**Results for crystals that contain iron: calculated net spin moment per atom and density of states near the Fermi level**

The 15 crystals that contain iron considered here were each calculated with LDA, using FLEUR, and their net spin moment per atom and density of states near the Fermi level are collected in the table. The crystal structures used in these calculations had previously been relaxed with PBE.

| crystal | net moment per atom (μB) | DOS within 0.2 eV of the Fermi level (states/eV per atom) |
|---|---|---|
| Mn3Fe3Pt2 (P-4m2) | 1.9 | 1.9 |
| FeRu (CsCl type) | 1.4 | 1.4 |
| FeCo7 (P4/mmm) | 1.7 | 1.2 |
| FeNi2Rh (Pmm2) | 1.1 | 1.1 |
| Fe3PdN (Pm-3m) | 1.6 | 1.0 |
| Fe3Mo3Ge2 (Pmmm) | 0.7 | 1.0 |
| Fe2NiPt (P2/m) | 1.6 | 0.9 |
| VFeIrGe (F-43m) | 0.5 | 0.9 |
| KFe2As2 (I4/mmm) | 0.3 | 0.9 |
| FeCo2SnC (P4/mmm) | 0.0 | 0.9 |
| FeCoB2 (P2_1/m) | 0.2 | 0.7 |
| VFeCoGe (F-43m) | 0.5 | 0.6 |
| ZrInFeAu (P4mm) | 0.3 | 0.6 |
| La2AlFeO6 (I4/m) | 0.5 | 0.3 |
| Ba2FeMoO6 (Fm-3m) | 0.4 | 0.2 |

The data suggest a general tendency: where the net spin moment per atom is larger, the density of states near the Fermi level is usually higher too. One departure from the trend concerns La2AlFeO6 and FeCo2SnC. With 0.5 μB against 0.0 μB, La2AlFeO6 has the larger net spin moment per atom, but its density of states near the Fermi level (0.3 states/eV per atom) is lower than that of FeCo2SnC (0.9 states/eV per atom). The comparison of VFeCoGe with KFe2As2 gives a further exception. With 0.5 μB, the net spin moment per atom of VFeCoGe is larger than the 0.3 μB of KFe2As2, whereas the density of states near the Fermi level of VFeCoGe, at 0.6 states/eV per atom, is lower than that of KFe2As2, at 0.9 states/eV per atom. The highest density of states near the Fermi level in the table belongs to Mn3Fe3Pt2, with 1.9 states/eV per atom. At the other end of the range lies Ba2FeMoO6, with 0.2 states/eV per atom.